Listed: substitution energy, maximum gap near the Fermi level and maximum atomic spin moment of 13 cadmium-doped crystals that contain oxygen, computed with PBEsol in Quantum ESPRESSO 7.5.

```
crystal,crystal structure,defect,substitution energy (eV),max. gap near the Fermi level (eV),max. spin moment of an atom (μB)
AlGaIn2O6,R3,"Cd-doped, cell of 40 atoms",4.042,1.8,0.10
ScAlGa2O6,R3,"Cd-doped, cell of 40 atoms",4.263,3.5,0.10
In2O3,Ia-3,"Cd-doped, cell of 40 atoms",3.087,0.9,0.10
AlGaO3,R3c,"Cd-doped, cell of 40 atoms",4.423,3.3,0.10
ScGa2InO6,R3,"Cd-doped, cell of 40 atoms",4.183,2.2,0.10
Al2GaInO6,R3,"Cd-doped, cell of 40 atoms",4.069,2.6,0.11
AlAgO2,P6_3/mmc,"Cd-doped, cell of 32 atoms",7.451,1.2,0.11
LaAlO3,R-3c,"Cd-doped, cell of 40 atoms",8.486,4.1,0.12
ScZnGaO4,R3m,"Cd-doped, cell of 28 atoms",7.955,2.0,0.13
Al2AsPO8,I-4,"Cd-doped, cell of 24 atoms",7.370,4.0,0.13
Sc2TaNbO8,P2,"Cd-doped, cell of 24 atoms",8.378,3.5,0.16
InGaZnO4,R3m,"Cd-doped, cell of 28 atoms",3.940,0.9,0.20
NiO,R-3m,"Cd-doped, cell of 28 atoms",0.039,0.5,1.28
```

Cd-doped LaAlO3 has the largest maximum gap near the Fermi level in the table, at 4.1 eV. Cd-doped NiO has the smallest, at 0.5 eV. A higher substitution energy mostly goes with a larger maximum gap near the Fermi level here.

Compare Cd-doped AlAgO2 (substitution energy 7.451 eV, maximum gap near the Fermi level 1.2 eV) with Cd-doped Al2GaInO6 (substitution energy 4.069 eV, maximum gap near the Fermi level 2.6 eV). Cd-doped AlAgO2 has the higher substitution energy, yet the smaller maximum gap near the Fermi level. The mean maximum gap near the Fermi level is 2.9 eV for the 7 crystals that contain aluminium and 1.7 eV for all others. The substitution energy of Cd-doped AlAgO2 (7.451 eV) is close to that of Cd-doped Al2AsPO8 (7.370 eV). Their maximum gap near the Fermi level, however, is 1.2 eV and 4.0 eV respectively. Neutral defects are considered. Energies are given for atoms exchanged with the pure elements.